### Table of band gap and volume per atom for crystals of space group C2

The band gap and volume per atom of 9 crystals of space group C2 are given in the table. All of them were obtained from calculations with HSE06 in VASP 6.6.1.

```
crystal      band gap (eV)  volume per atom (Å³)
Zn2GePbAs4            0.42                  24.5
Mg2Ge2SbAs3           1.23                  26.1
Ga2Au2TeS3            1.62                  23.7
CuAg5As2S8            1.62                  22.1
AlGa3Ag4S8            2.48                  21.6
Al3GaAg4S8            2.92                  21.4
Ta3NbGa4O16           4.99                  10.6
LaYSi2O7              6.49                  13.7
Si2GeO6               6.84                  13.4
```

As a rough guide, the crystals whose volume per atom is larger are mostly the ones whose band gap is smaller. The tendency does not hold for Mg2Ge2SbAs3 and Zn2GePbAs4. Although Mg2Ge2SbAs3 has a larger volume per atom (26.1 Å³ against 24.5 Å³), its band gap (1.23 eV) is larger than that of Zn2GePbAs4 (0.42 eV). Among the 3 crystals that contain oxygen, the volume per atom averages 12.6 Å³, while the other crystals average 23.2 Å³.